# Point defects in crystals that contain tantalum: change in volume per atom, distance to the site's neighbours and density of states near the Fermi level

This table holds change in volume per atom, distance to the site's neighbours and density of states near the Fermi level for 9 point defects in crystals that contain tantalum, all calculated in SIESTA at the PBE level.

\begin{tabular}{lrrrrr}
\hline
crystal & crystal structure & defect & change in volume (\%) & mean distance to neighbours (Å) & DOS within 0.4 eV of the Fermi level (states/eV per atom) \\
\hline
TaN & WC type & 25\% Hf, −2.4\% biaxial strain in the (0001) plane & 0.522 & 2.2278 & 0.33 \\
TaNb4N5 & Amm2 & 12.5\% Zr & 1.223 & 2.2819 & 0.23 \\
ZrTaCN & R3m & 14.3\% Nb, +4.5\% biaxial strain in the (0001) plane & 0.029 & 2.3200 & 0.34 \\
TaSiC2 & P6\_3mc & 25\% Sb & 11.094 & 2.4526 & 0.25 \\
LiScTaS4 & P2/m & 6.25\% Cl & 1.455 & 2.7576 & 0.23 \\
TaMo & Cmmm & 25\% Nb & 1.835 & 2.8201 & 0.91 \\
Ti3TaSi4 & Pmmm & 8.33\% Hf & 1.366 & 2.8665 & 0.60 \\
Ta3Al5 & Pmmm & 16.7\% Zr, +1.2\% biaxial strain in the (010) plane & 1.199 & 2.9017 & 0.47 \\
TaNb & P4/nmm & 25\% Hf & 2.679 & 2.9988 & 1.43 \\
\hline
\end{tabular}

Distance to the site's neighbours and density of states near the Fermi level tend to rise together: where distance to the site's neighbours is larger, density of states near the Fermi level is usually higher. LiScTaS4 with 6.25% Cl and TaN with 25% Hf go against this tendency. LiScTaS4 with 6.25% Cl has the larger distance to the site's neighbours (2.7576 Å against 2.2278 Å), yet its density of states near the Fermi level is lower: 0.23 states/eV per atom against 0.33 states/eV per atom.

For the 3 crystals that contain nitrogen, the mean distance to the site's neighbours comes to 2.2766 Å. The other crystals give 2.7995 Å. TaNb with 25% Hf has the largest distance to the site's neighbours, 2.9988 Å. TaN with 25% Hf has the smallest, 2.2278 Å.